The table lists the volume per atom and band gap of 11 crystals that contain zirconium. All values were calculated with r2SCAN+D3(BJ)-ATM in the unnamed plane-wave code.

\begin{tabular}{lrrr}
\hline
crystal & structure & volume per atom (Å³) & band gap (eV) \\
\hline
ZrN & rock salt & 12.0 & 0.000 \\
ZrNbCN & P4/mmm & 11.7 & 0.000 \\
ZrTiSe3S3 & Pm & 21.3 & 0.757 \\
SrCaZrTiO6 & P-42c & 12.5 & 3.216 \\
ZrTa3C4 & Pm-3m & 11.4 & 0.000 \\
ZrTaCN & P3m1 & 11.8 & 0.000 \\
ZrHf2Se6 & R-3 & 25.6 & 0.767 \\
ZrSe2 & CdI2 type & 25.8 & 0.651 \\
Zr4S5O3 & Pm & 18.5 & 1.021 \\
ZrTiS4 & P-3m1 & 21.1 & 0.577 \\
ZrHfO4 & Pmmn & 11.1 & 4.785 \\
\hline
\end{tabular}

Between the band gap and the volume per atom, this table shows no clear connection. ZrSe2 has the largest volume per atom in the table, 25.8 Å³. The smallest volume per atom belongs to ZrHfO4, at 11.1 Å³.